## Calculated maximum gap near the Fermi level and defect formation energy in point defects in crystals that contain silicon

Here 7 point defects in crystals that contain silicon are listed with maximum gap near the Fermi level and defect formation energy. These values were calculated in GPAW with PBE.

```
crystal     crystal structure                                               defect  max. gap near the Fermi level (eV)  defect formation energy (eV)
Si3Sn                   P-4m2                  Si-on-Sn antisite, cell of 32 atoms                                 0.3                         0.149
SiGe                       Cm    Si-on-Ge antisite (site 3 of 5), cell of 30 atoms                                 0.7                        −0.054
ZrSi5C6                    R3            C vacancy (site 4 of 4), cell of 23 atoms                                 0.7                         3.704
Mg2TiSiO6                  Cm           O vacancy (next to 1 Si), cell of 29 atoms                                 1.0                         5.641
Al4SiGeS10             Pmn2_1                     S interstitial, cell of 33 atoms                                 1.2                         0.625
SiGeO4                   Cmmm  O vacancy (next to 1 Ge and 2 Si), cell of 23 atoms                                 3.0                         4.335
Al4SiO8                  C2/m           O vacancy (next to 4 Al), cell of 25 atoms                                 3.4                         6.450
```

At 3.4 eV, the O vacancy in Al4SiO8 has the largest maximum gap near the Fermi level in the table. At the other end stands the Si-on-Sn antisite in Si3Sn, with 0.3 eV. A larger maximum gap near the Fermi level mostly goes with a higher defect formation energy. This is a tendency, not a strict rule.

Compare the Si-on-Ge antisite in SiGe with the Si-on-Sn antisite in Si3Sn. The maximum gap near the Fermi level of the Si-on-Ge antisite in SiGe is larger: 0.7 eV against 0.3 eV. The defect formation energy of the Si-on-Ge antisite in SiGe is lower: −0.054 eV against 0.149 eV. In the table, 3 crystals contain oxygen. Their mean maximum gap near the Fermi level is 2.5 eV, against 0.7 eV for the rest.

The energies are for neutral defects. Exchange of atoms is with the pure elements.